For 13 crystals of three elements, we worked out the effective electron mass, refractive index at 589 nm and median optical transition energy. The method was r2SCAN+rVV10, and the program was VASP 6.6.1. The table shows the values.

<table>
<tr><th>crystal</th><th>electron mass (mₑ)</th><th>refractive index at 589 nm</th><th>median optical transition energy (eV)</th></tr>
<tr><td>In2Ge2O5 (P-3m1)</td><td>0.20</td><td>2.93</td><td>4.554</td></tr>
<tr><td>CaAg2S2 (P-3m1)</td><td>0.20</td><td>2.73</td><td>5.690</td></tr>
<tr><td>Lu2Ge2O5 (P-3m1)</td><td>0.38</td><td>2.74</td><td>5.303</td></tr>
<tr><td>CsCdF3 (cubic perovskite)</td><td>0.42</td><td>1.60</td><td>13.676</td></tr>
<tr><td>RbCdF3 (cubic perovskite)</td><td>0.44</td><td>1.52</td><td>14.857</td></tr>
<tr><td>KCdF3 (cubic perovskite)</td><td>0.46</td><td>1.48</td><td>14.226</td></tr>
<tr><td>NaCdF3 (cubic perovskite)</td><td>0.49</td><td>1.43</td><td>12.083</td></tr>
<tr><td>Sc2Ge2O5 (P-3m1)</td><td>0.59</td><td>2.74</td><td>5.181</td></tr>
<tr><td>SnPb5O8 (P-1)</td><td>0.93</td><td>2.54</td><td>5.617</td></tr>
<tr><td>PdGeO3 (C2/m)</td><td>1.31</td><td>2.40</td><td>6.151</td></tr>
<tr><td>Ge3SnO6 (R3)</td><td>1.34</td><td>2.16</td><td>7.713</td></tr>
<tr><td>BiFeO3 (P4mm)</td><td>1.75</td><td>3.08</td><td>5.411</td></tr>
<tr><td>ScFeO3 (P4mm)</td><td>4.01</td><td>2.60</td><td>5.906</td></tr>
</table>

The highest refractive index at 589 nm belongs to BiFeO3, with 3.08. The lowest refractive index at 589 nm belongs to NaCdF3, with 1.43. The median optical transition energy and the refractive index at 589 nm tend to move in opposite directions. A crystal with a higher median optical transition energy usually has a lower refractive index at 589 nm. The trend does not hold for RbCdF3 and NaCdF3. RbCdF3 has a median optical transition energy of 14.857 eV and NaCdF3 one of 12.083 eV. Still, the refractive index at 589 nm of RbCdF3 is higher: 1.52 against 1.43. We can follow one element down its group: NaCdF3 1.43, KCdF3 1.48, RbCdF3 1.52, CsCdF3 1.60. The refractive index at 589 nm grows from each crystal to the next. Taking only the 4 crystals that contain cadmium, the mean refractive index at 589 nm is 1.51. Taking all the others, it is 2.66.